### Crystals of four elements: net spin moments per atom

This table contains calculated values of net spin moments per atom for 9 crystals of four elements. The calculations used vdW-DF2 and were carried out in SIESTA 5.4.2. Atomic positions and cell parameters were taken from a preceding PBE relaxation. The column for mean atomic mass is derived from the composition alone.

```
crystal,structure,net moment per atom (μB),mean atomic mass (u)
Mn2Rh2Bi3Sb,Pm,0.00,133.05
Mn2Rh2Pb3Sb,Pm,0.00,132.38
Mn2In3Rh2Sb,Pm,0.00,97.74
Mn2Rh2SbAs3,Pm,0.00,82.78
Al3CoPtRu,P4mm,0.05,72.67
CsTiSeO,Pmm2,0.24,68.94
Sr2CoWS6,Fm-3m,0.16,61.04
LiLa2RuO6,P2_1/c,0.30,48.18
NaLiMn2S4,Pmm2,0.99,33.51
```

A larger net spin moment per atom is mostly accompanied by a lower mean atomic mass. CsTiSeO and Sr2CoWS6 deviate from this tendency. CsTiSeO has the larger net spin moment per atom of the two (0.24 μB against 0.16 μB), yet its mean atomic mass is higher than that of Sr2CoWS6 (68.94 u against 61.04 u). Splitting the table into the 4 crystals that contain rhodium and the remainder gives mean net spin moments per atom of 0.00 μB and 0.35 μB, respectively.